The following table gives the calculated surface energy and mean nearest-neighbour distance for each of 16 films that contain nitrogen. All values were obtained with PET-OMAD-S in UPET 0.3.1.

| crystal | crystal structure | film | surface energy (J/m²) | mean nearest-neighbour distance (Å) |
|---|---|---|---|---|
| WMoN2(11-20) | P3m1 | 5.8 Å | 1.60 | 1.9540 |
| AlGaInN3(11-20) | P3m1 | 9.9 Å | 1.56 | 1.9150 |
| Hf3CN2(110) | I4/mmm | 9.2 Å | 1.57 | 2.1968 |
| GaAl3N4(11-20) | P3m1 | 6.3 Å | 2.19 | 1.8338 |
| Ge3N4(0001) | P6_3/m | 4.7 Å | 2.17 | 1.7842 |
| CsCSN(100) | Pnma | 8.2 Å | 0.09 | 1.7781 |
| B2PN(11-20) | R3m | 4.3 Å | 1.14 | 1.6086 |
| In3AsN2(100) | Imm2 | 3.7 Å | 0.65 | 2.1538 |
| Zr5CN4(100) | C2/m | 18.7 Å | 2.86 | 2.2163 |
| AlN(10-10) | wurtzite | 16.2 Å | 2.27 | 1.8585 |
| TaNbN(11-20) | P3m1 | 7.7 Å | 2.78 | 2.0796 |
| HfTiCN(110) | P4/mmm | 4.4 Å | 1.67 | 2.0751 |
| ScAl3In2N6(10-10) | P31m | 14.8 Å | 1.46 | 1.9269 |
| Sc2GaN3(10-10) | P-3m1 | 8.1 Å | 2.80 | 2.0178 |
| HfTiN2(110) | P4/mmm | 4.3 Å | 1.37 | 2.0957 |
| Zr2SN2(11-20) | P6_3/mmc | 3.6 Å | 1.47 | 2.1164 |

The highest surface energy in the table belongs to Zr5CN4(100) (2.86 J/m²), the lowest to CsCSN(100) (0.09 J/m²). No consistent connection between the mean nearest-neighbour distance and the surface energy can be discerned in these data. Although the mean nearest-neighbour distance of TaNbN(11-20), 2.0796 Å, is close to that of HfTiN2(110), 2.0957 Å, their surface energies differ clearly: 2.78 J/m² against 1.37 J/m².